Crystals of space group Pm: mean nearest-neighbour distance and formation energy

Below are the mean nearest-neighbour distance and formation energy of 11 crystals of space group Pm, each calculated with PBEsol using Quantum ESPRESSO.

```
crystal,mean nearest-neighbour distance (Å),formation energy (eV/atom)
Ba3PbS4O12,1.76,-2.041
AlGa3O6,1.92,-2.114
ZrHfNbGeO8,1.98,-2.767
Hf5GeN8,2.00,-1.358
GaIn2N3,2.03,-0.180
Na2TaNbO6,2.04,-2.629
NiIrSiGe,2.37,-0.513
TiPd2IrSi4,2.46,-0.547
HfTiMo2Si4,2.53,-0.598
GaIn7Sb2As6,2.62,-0.158
Sr6CaLa7,3.75,0.119
```

- Sr6CaLa7 has the highest formation energy here (0.119 eV/atom), while ZrHfNbGeO8 has the lowest (-2.767 eV/atom).
- I see a tendency for a larger mean nearest-neighbour distance to go with a higher formation energy. It is not without exceptions.
- HfTiMo2Si4 and GaIn2N3 do not fit the tendency. With 2.53 Å against 2.03 Å, HfTiMo2Si4 has the larger mean nearest-neighbour distance, while its formation energy of -0.598 eV/atom is lower than the -0.180 eV/atom of GaIn2N3.
- I note that Hf5GeN8 and GaIn2N3 are close in mean nearest-neighbour distance, 2.00 Å versus 2.03 Å, yet far apart in formation energy, -1.358 eV/atom versus -0.180 eV/atom.